Calculated ionisation energy, electron affinity and mean nearest-neighbour distance of films that contain oxygen

We report the calculated ionisation energy, electron affinity and mean nearest-neighbour distance of 12 films that contain oxygen. All values come from PBE runs in GPAW 26.7.0.

```
crystal	crystal structure	film	ionisation energy (eV)	electron affinity (eV)	mean nearest-neighbour distance (Å)
MgZnO2(110)	P4/mmm	4.3 Å	4.7	3.46	2.127
Nb2O5(100)	C2/m	19.4 Å	5.9	4.39	1.849
RbClO3(11-20)	R3m	12.1 Å	6.3	1.11	1.812
Cu2O(111)	Pn-3m	5.0 Å	5.2	4.49	1.859
SnSiO4(110)	C222_1	15.8 Å	8.2	5.71	1.703
TiSiO4(010)	Cmmm	6.4 Å	7.7	6.21	1.803
TiO2(100)	C2/m	11.8 Å	7.5	4.69	1.851
ZrHfO4(010)	Cmmm	6.9 Å	7.4	3.76	2.004
ZrO2(100)	P4_2/nmc	9.1 Å	5.1	2.16	2.059
SiO2(100)	P4_32_12	7.6 Å	8.0	2.49	1.638
BaSrO2(110)	P4/mmm	13.6 Å	3.1	1.10	2.610
YTaO4(010)	C2/c	11.1 Å	7.1	3.39	1.947
```

The ionisation energy spans from 3.1 eV for BaSrO2(110) to 8.2 eV for SnSiO4(110). In most cases, the mean nearest-neighbour distance is smaller where the ionisation energy is higher. Compared with Nb2O5(100), ZrHfO4(010) has a higher ionisation energy, 7.4 eV against 5.9 eV, and nevertheless a larger mean nearest-neighbour distance, 2.004 Å against 1.849 Å. The 3 crystals that contain silicon have a mean ionisation energy of 8.0 eV, the others one of 5.8 eV.